This table covers 10 point defects in crystals that contain lead. For each, it gives the outward shift of the neighbours, defect formation energy and maximum shift of a host atom, calculated with rev-vdW-DF2 in VASP 6.6.1.

```
crystal    crystal structure                                             defect  mean outward shift of neighbours (Å)  defect formation energy (eV)  max. shift of a host atom (Å)
CdPbSe2                 P3m1  Cd-on-Pb antisite (site 2 of 2), cell of 32 atoms                                  0.12                          0.45                          0.362
PbO                   P4/nmm                       Pb vacancy, cell of 31 atoms                                  0.21                          1.66                          0.213
PbBr2                 P6_3mc                Br-on-Pb antisite, cell of 24 atoms                                  0.05                          0.67                          0.077
CaPb3             Cu3Au type                Ca-on-Pb antisite, cell of 32 atoms                                  0.02                         −0.78                          0.161
ZnSnPbSe3               P3m1                       Zn vacancy, cell of 23 atoms                                  0.14                          0.90                          0.236
Sr2Pb2SO3               Fmm2                        S vacancy, cell of 31 atoms                                 −0.19                          3.13                          0.719
PbBi2Te4                R-3m                       Bi vacancy, cell of 27 atoms                                 −0.04                          2.46                          0.277
CdPbBr4                 P2/m                       Pb vacancy, cell of 23 atoms                                 −0.04                          4.08                          0.210
MgPbO2                  P4mm         Pb vacancy (site 1 of 3), cell of 23 atoms                                  0.58                          3.50                          0.906
SnPbO2                  P4mm                       Sn vacancy, cell of 31 atoms                                  0.24                          3.40                          0.237
```

The maximum shift of a host atom does not follow the outward shift of the neighbours in any clear way here. The outward shift of the neighbours is largest for the Pb vacancy in MgPbO2, at 0.58 Å, and smallest for the S vacancy in Sr2Pb2SO3, at −0.19 Å.

Only neutral defects are considered. The pure elements serve as the reservoirs for exchanged atoms.